We used the unnamed code with r2SCAN to calculate the density of states near the Fermi level, distance to the site's neighbours, change in volume per atom and substitution energy of 9 chlorine-doped crystals. The table shows the values.

| crystal | crystal structure | defect | DOS within 0.4 eV of the Fermi level (states/eV per atom) | mean distance to neighbours (Å) | change in volume (%) | substitution energy (eV) |
|---|---|---|---|---|---|---|
| La2CuO4 | I4/mmm | Cl-doped, cell of 35 atoms | 0.100 | 2.690 | 2.8 | 1.535 |
| CaCu2O3 | Pmmn | Cl-doped, cell of 48 atoms | 0.261 | 2.125 | 2.6 | 2.055 |
| Cu2GeSe3 | Imm2 | Cl-doped, cell of 30 atoms | 0.281 | 2.505 | 0.6 | 0.067 |
| Zr2CN | P4/mmm | Cl-doped, cell of 32 atoms | 0.287 | 2.542 | 2.7 | 1.603 |
| ZrTe | WC type | Cl-doped, cell of 36 atoms | 0.348 | 2.881 | -1.0 | 0.680 |
| MoN | P6_3mc | Cl-doped, cell of 32 atoms | 0.377 | 2.419 | 3.0 | 3.732 |
| Nb6AlSiC4 | P-6m2 | Cl-doped, cell of 48 atoms | 0.386 | 2.507 | 2.3 | 2.781 |
| Pd3Se4 | I4_1/amd | Cl-doped, cell of 28 atoms | 0.513 | 2.612 | 0.1 | -0.069 |
| Ti5Se4 | I4/m | Cl-doped, cell of 27 atoms | 0.703 | 2.585 | -0.9 | 0.747 |

Cl-doped MoN has the highest substitution energy, at 3.732 eV, and Cl-doped Pd3Se4 the lowest, at -0.069 eV. The change in volume per atom tends to be larger in crystals whose substitution energy is higher. The tendency does not hold for Cl-doped Nb6AlSiC4 and Cl-doped La2CuO4. Although the substitution energy of Cl-doped Nb6AlSiC4 is higher (2.781 eV against 1.535 eV), its change in volume per atom is smaller (2.3 % against 2.8 %). The mean substitution energy is 0.248 eV over the 3 crystals that contain selenium and 2.064 eV over the remaining ones.

All defects are neutral, and their energies refer to exchange of atoms with the pure elements.